Table of formation energy and volume per atom for crystals of space group Amm2 that contain antimony

This table gives the formation energy and volume per atom of 11 crystals of space group Amm2 that contain antimony. The values are results of calculations with PBE in VASP 6.6.1. One column differs in kind. The mean atomic mass follows from the formula and is not a calculated result.

```
crystal	formation energy (eV/atom)	volume per atom (Å³)	mean atomic mass (u)
NbPb2SbO6	-1.69	19.0	73
VPb2SbO6	-1.63	19.1	68
K4Sb2O5	-1.45	21.7	44
Ga4SbP3	-0.29	23.0	62
La3PrFe5Sb8	-0.49	24.1	107
Al2Ga2SbAs2P	-0.33	24.5	62
YbScSb4	-0.53	25.5	118
LaScSb4	-0.66	27.4	112
In4SbAs2P	-0.18	30.5	95
AlIn3Sb4	-0.12	34.8	107
Ba8Sb2AsP	-0.80	41.4	121
```

Of all entries, Ba8Sb2AsP has the largest volume per atom (41.4 Å³). At the other end stands NbPb2SbO6, with 19.0 Å³. Crystals with a higher mean atomic mass tend to have a larger volume per atom as well. The rule is not strict. Not every pair follows this. NbPb2SbO6 has a mean atomic mass of 73 u, and Ga4SbP3 one of 62 u. The volume per atom of NbPb2SbO6 is smaller, however, at 19.0 Å³ compared with 23.0 Å³. The same holds for YbScSb4 and AlIn3Sb4. The mean atomic mass of YbScSb4 is 118 u, and that of AlIn3Sb4 is 107 u. Thus YbScSb4 has the higher mean atomic mass. Its volume per atom of 25.5 Å³ is nevertheless smaller than the 34.8 Å³ of AlIn3Sb4. Consider the 3 crystals that contain oxygen. Their mean volume per atom is 19.9 Å³. The remaining crystals average 28.9 Å³.